## Table of c-axis Drude plasma energy, formation energy and c-axis phonon-limited resistivity at 300 K for crystals of three elements

For 12 crystals of three elements, the c-axis Drude plasma energy, formation energy and c-axis phonon-limited resistivity at 300 K were calculated with r2SCAN, using the unnamed code, and are collected in the table below.

```
crystal   structure  c-axis Drude plasma energy (eV)  formation energy (eV/atom)  c-axis phonon-limited resistivity at 300 K (μΩ cm)
HfNiSi4        R-3m                              4.2                     −0.3491                                                23.8
ZrTiN2       P4/mmm                              7.8                     −1.8685                                                22.5
Sc2TeSe        R-3m                              1.7                     −1.5721                                               187.4
In3NiPd        P3m1                              4.5                     −0.3735                                                11.0
ZrTiN2        P-6m2                              5.9                     −1.7994                                                12.2
Zr2AlSb3      P-4m2                              1.6                     −0.6516                                               164.0
Nb2AlC          R3m                              2.4                     −0.6177                                                65.9
NbNi2Rh      P4/mmm                              2.9                     −0.3725                                                 9.6
Sc2AsTe        R-3m                              2.6                     −1.5325                                                47.2
Al3Ni2Ru     P4/mmm                              3.7                     −0.7140                                                13.5
Y3Mg2Sn       P-3m1                              3.1                     −0.4004                                                31.3
HfV2C3        P-3m1                              3.5                     −0.6904                                                76.2
```

Crystals with a higher c-axis phonon-limited resistivity at 300 K tend to have a lower c-axis Drude plasma energy, though not without exception. Compare HfNiSi4 with NbNi2Rh: the c-axis phonon-limited resistivity at 300 K is higher for HfNiSi4 (23.8 μΩ cm) than for NbNi2Rh (9.6 μΩ cm), while the c-axis Drude plasma energy of HfNiSi4 (4.2 eV) is higher than that of NbNi2Rh (2.9 eV). This is an exception to the tendency. No crystal in the table has a c-axis phonon-limited resistivity at 300 K above that of Sc2TeSe, which is 187.4 μΩ cm, and none has one below that of NbNi2Rh, which is 9.6 μΩ cm.